Worked example: change in volume per atom, substitution energy and maximum gap near the Fermi level of germanium-doped crystals

The change in volume per atom, substitution energy and maximum gap near the Fermi level of 6 germanium-doped crystals were calculated with LDA. The program was the unnamed code. The results are in the table.

```
crystal   crystal structure                                                              defect  change in volume (%)  substitution energy (eV)  max. gap near the Fermi level (eV)
SiC                wurtzite                                          Ge-doped, cell of 36 atoms                  4.48                      4.11                                1.51
Al3GaO6                  R3                                          Ge-doped, cell of 40 atoms                  1.15                      3.04                                3.47
InGaZnO4                R3m                                          Ge-doped, cell of 28 atoms                  1.20                      1.68                                1.13
Sc2InN3               P-3m1  Ge-doped, +3% biaxial strain in the (0001) plane, cell of 24 atoms                 −0.58                      1.32                                0.62
InPS4                   I-4                                          Ge-doped, cell of 30 atoms                  0.32                      1.18                                2.15
Cd2SnO4                Pbam                                          Ge-doped, cell of 28 atoms                 −2.28                      0.08                                0.65
```

Crystals with a larger change in volume per atom mostly have a higher substitution energy as well. Compare Ge-doped InGaZnO4 and Ge-doped Al3GaO6. The change in volume per atom is larger for Ge-doped InGaZnO4, 1.20 % against 1.15 %. Still, the substitution energy of Ge-doped InGaZnO4 is lower, 1.68 eV against 3.04 eV. The substitution energy ranges from 0.08 eV for Ge-doped Cd2SnO4 to 4.11 eV for Ge-doped SiC.